**Reading a table of crystals of space group F-43m that contain oxygen: lattice parameter a, density and net spin moment per atom**

For this exercise we take 7 crystals of space group F-43m that contain oxygen and tabulate their lattice parameter a, density and net spin moment per atom. Every value was calculated with PBE, using VASP.

```
crystal       a (Å)  density (g/cm³)  net moment per atom (μB)
Fe5NiO8      8.3701            5.277                      0.74
EuHfTiPbO6   8.0875            8.557                      0.70
CdFe4GeO8    8.6672            5.472                      1.29
Al4CdCuO8    8.3366            4.722                      0.07
MoBrO       10.2710            4.704                      0.99
MnFe5O8      8.4225            5.138                      0.64
BaNbCrPbO6   8.0552            7.439                      0.30
```

The lattice parameter a and the net spin moment per atom broadly rise together: the crystals with a larger lattice parameter a are, for the most part, those with a larger net spin moment per atom. Compare Al4CdCuO8 with EuHfTiPbO6. The lattice parameter a of Al4CdCuO8 is larger (8.3366 Å against 8.0875 Å), while its net spin moment per atom is smaller (0.07 μB against 0.70 μB).

A near match in lattice parameter a between Al4CdCuO8 and MnFe5O8 (8.3366 Å against 8.4225 Å) does not carry over to the net spin moment per atom, which is 0.07 μB for Al4CdCuO8 and 0.64 μB for MnFe5O8. No crystal in the table exceeds the net spin moment per atom of CdFe4GeO8, which is 1.29 μB, and none falls below that of Al4CdCuO8, which is 0.07 μB.

Whether all of these crystals can actually be made is not something these calculations reveal, and some have so far existed only on paper.